# Point defects in crystals that contain magnesium: calculated density of states near the Fermi level, change in volume per atom and distance to the site's neighbours

For each of 7 point defects in crystals that contain magnesium, the density of states near the Fermi level, change in volume per atom and distance to the site's neighbours were calculated using LDA as implemented in CP2K, and the results are collected in the following table.

```
crystal,crystal structure,defect,DOS within 0.4 eV of the Fermi level (states/eV per atom),change in volume (%),mean distance to neighbours (Å)
MgSi2B2,Pnnm,25% N,0.30,-10.18,1.626
Mg,hcp,6.25% Si,0.34,-2.99,3.080
Mg2Sc,P6_3/mmc,25% Al,0.91,-5.31,3.035
Mg4InSb,R-3m,"Ge-doped, cell of 24 atoms",0.19,-2.71,2.836
Mg6CuSn,Amm2,16.7% In,0.34,0.86,3.107
MgCuPI,Pmm2,25% Te,0.36,4.23,2.665
Mg2Pb,antifluorite,25% Al,0.25,-2.12,2.850
```

The change in volume per atom ranges from −10.18 % for MgSi2B2 with 25% N to 4.23 % for MgCuPI with 25% Te. The change in volume per atom and the distance to the site's neighbours do not appear to be correlated in any obvious way for these crystals.